# Work function and density of states near the Fermi level of films with (100) faces that contain oxygen

The table lists the work function and density of states near the Fermi level of 6 films with (100) faces that contain oxygen, calculated with PBE in GPAW 26.7.0. Relaxation of the crystal structures was done first, with PBEsol.

```
crystal,crystal structure,film,work function (eV),DOS within 0.2 eV of the Fermi level (states/eV per atom)
HfWO4(100),Pmmm,7.6 Å,3.58,0.29
CuSnO2(100),I4mm,7.7 Å,4.76,0.48
Ge5Te2O8(100),–,"11 Å, Te at the surface",5.06,0.22
Ti3Nb3Se2O10(100),–,"10 Å, Se at the surface",5.07,0.50
TiIrO4(100),Cmmm,6.4 Å,5.63,0.51
IrO2(100),rutile,13.5 Å,6.12,0.70
```

Where the work function is larger, the density of states near the Fermi level is usually higher as well. Compared with HfWO4(100), Ge5Te2O8(100) has the larger work function (5.06 eV against 3.58 eV) and still the lower density of states near the Fermi level (0.22 states/eV per atom against 0.29 states/eV per atom). The largest work function is found for IrO2(100) and the smallest for HfWO4(100), with 6.12 eV and 3.58 eV.